Bulk modulus, Debye temperature and volume per atom of crystals of space group Fm-3m

This table holds calculated values of the bulk modulus, Debye temperature and volume per atom for 13 crystals of space group Fm-3m. The calculations were done in VASP at the r2SCAN level. Unlike the other columns, the mean atomic mass needs no calculation of the crystal. The formula fixes it.

| crystal | bulk modulus (GPa) | mean atomic mass (u) | elastic Debye temperature (K) | volume per atom (Å³) |
|---|---|---|---|---|
| K2ReI6 | 12.35 | 114.0 | 106.64 | 40.896 |
| Cs2AgAsBr6 | 27.41 | 92.8 | 166.17 | 32.944 |
| Cu7W | 175.66 | 78.6 | 338.72 | 12.272 |
| Cs2SnCl6 | 11.89 | 66.4 | 142.76 | 31.829 |
| V3Mo | 213.40 | 62.2 | 289.73 | 13.839 |
| Ba2HfTiO6 | 177.81 | 59.7 | 542.95 | 13.560 |
| Rb2SnCl6 | 14.85 | 55.8 | 172.08 | 29.096 |
| K2PtCl6 | 18.15 | 54.0 | 187.79 | 25.957 |
| Ba2TiMoO6 | 184.42 | 51.4 | 569.99 | 12.998 |
| Rb2NbSbO6 | 180.24 | 48.2 | 643.71 | 13.067 |
| K2SnCl6 | 16.74 | 45.5 | 195.79 | 27.765 |
| K2TaNbO6 | 202.20 | 44.8 | 664.18 | 12.766 |
| Sr2NbAlO6 | 185.69 | 39.1 | 669.97 | 11.815 |

Sr2NbAlO6 has the highest Debye temperature of the table, 669.97 K. At the other end is K2ReI6, with 106.64 K. Crystals with a larger volume per atom mostly have a lower Debye temperature, although this is a tendency rather than a strict rule. Not every pair follows this. Although Rb2NbSbO6 has a larger volume per atom than Cu7W (13.067 Å³ against 12.272 Å³), its Debye temperature is higher (643.71 K against 338.72 K). For K2SnCl6 195.79 K, Rb2SnCl6 172.08 K, Cs2SnCl6 142.76 K, which differ only in one element from the same group, the Debye temperature decreases from each crystal to the next. A word of caution: such calculations say nothing about whether all of these crystals can be made, and some of them exist only on paper.